Band gap, density and effective electron mass of crystals that contain chlorine

This table holds band gap, density and effective electron mass for 8 crystals that contain chlorine. The calculations used rev-vdW-DF2 as implemented in VASP.

| crystal | structure | band gap (eV) | density (g/cm³) | electron mass (mₑ) |
|---|---|---|---|---|
| BiCl | C2/m | 0.4 | 6.48 | 0.152 |
| CuBiSeCl2 | Cmcm | 0.7 | 6.09 | 0.356 |
| Cd2PCl | P4mm | 1.0 | 5.00 | 0.244 |
| InCuCl4 | C2/m | 0.5 | 3.86 | 0.520 |
| CaSnCl4 | P4/nmm | 2.8 | 3.24 | 0.628 |
| MnSnCl6 | R3 | 1.1 | 3.18 | 1.134 |
| Li2ICl | Amm2 | 3.4 | 3.05 | 0.420 |
| ZrSnCl6 | P-31m | 2.4 | 2.89 | 2.258 |

The largest effective electron mass is found for ZrSnCl6 (2.258 mₑ), the smallest effective electron mass for BiCl (0.152 mₑ). Crystals with a higher density mostly have a smaller effective electron mass. The trend fails for CaSnCl4 and Li2ICl. CaSnCl4 has the higher density of the two, 3.24 g/cm³ against 3.05 g/cm³. Still, its effective electron mass is larger, at 0.628 mₑ against 0.420 mₑ. For the 3 crystals that contain tin, the effective electron mass averages 1.340 mₑ. The remaining crystals average 0.338 mₑ.